### Point defects in crystals that contain aluminium: change in volume per atom and distance to the site's neighbours

For 10 point defects in crystals that contain aluminium, the change in volume per atom and distance to the site's neighbours were calculated with PBEsol in VASP 6.6.1. The results are listed in the table below.

```
crystal	crystal structure	defect	change in volume (%)	mean distance to neighbours (Å)
Al2CoNi	P2/m	Zn-doped, cell of 32 atoms	0.944	2.62
AlCo	P2_13	25% Si	-2.758	2.58
Al2CuSiN4	P-6m2	Ni-doped, cell of 32 atoms	-0.300	1.78
AlIn5N6	P-4m2	8.33% C	1.094	2.10
AlGa3In2SbAs5	Cm	Cd-doped, cell of 36 atoms	-0.872	2.66
Al3S4	Fd-3m	Pb-doped, cell of 28 atoms	4.724	2.77
AlInSbP	P-4m2	Si-doped, cell of 32 atoms	0.574	2.47
Al4PN3	P3m1	Ge-doped, cell of 32 atoms	-0.130	2.38
AlRhO3	P6_3/mmc	16.7% N	0.523	2.01
Al2CuRh	Pmm2	Zn-doped, cell of 24 atoms	1.083	2.63
```

The change in volume per atom ranges from −2.758 % for AlCo with 25% Si to 4.724 % for Pb-doped Al3S4. The table shows no clear relation between distance to the site's neighbours and change in volume per atom.